## Effective electron mass and mean nearest-neighbour distance for a set of crystals of space group Cm

For 14 crystals of space group Cm, the table gives effective electron mass and mean nearest-neighbour distance. The values come from PBE calculations run in VASP. The column of mean atomic mass is taken from the formulas alone.

| crystal | mean atomic mass (u) | electron mass (mₑ) | mean nearest-neighbour distance (Å) |
|---|---|---|---|
| MgZnPb2Te4 | 126.81 | 0.20 | 2.825 |
| Mg2Cd3Te4S | 92.83 | 0.12 | 2.718 |
| Cs3KSe6 | 91.17 | 0.50 | 2.868 |
| Bi3SbPClO4 | 87.91 | 0.35 | 2.345 |
| ZnSn2PbO6 | 60.60 | 0.44 | 2.056 |
| Hf2SiGeO8 | 48.81 | 0.76 | 1.760 |
| YAl3In4N8 | 46.32 | 0.15 | 2.012 |
| ZnGa2Cd2GeO8 | 45.02 | 0.15 | 1.982 |
| Be3HgS4 | 44.48 | 0.27 | 2.166 |
| Al3GaIn2P3N3 | 42.94 | 0.15 | 2.086 |
| ScAl2GaIn2N6 | 40.19 | 0.21 | 1.976 |
| Sc2Al3InN6 | 30.81 | 0.53 | 2.098 |
| ScZn2Al3O8 | 27.48 | 0.36 | 1.916 |
| Al2B2PN3 | 18.57 | 0.48 | 1.703 |

As a rule, the entries with a higher mean atomic mass are also those with a larger mean nearest-neighbour distance. The trend does not hold for Hf2SiGeO8 and Sc2Al3InN6. Although the mean atomic mass of Hf2SiGeO8 is higher (48.81 u versus 30.81 u), its mean nearest-neighbour distance is smaller (1.760 Å versus 2.098 Å). At the top of the range in mean nearest-neighbour distance stands Cs3KSe6 with 2.868 Å. At the bottom stands Al2B2PN3 with 1.703 Å.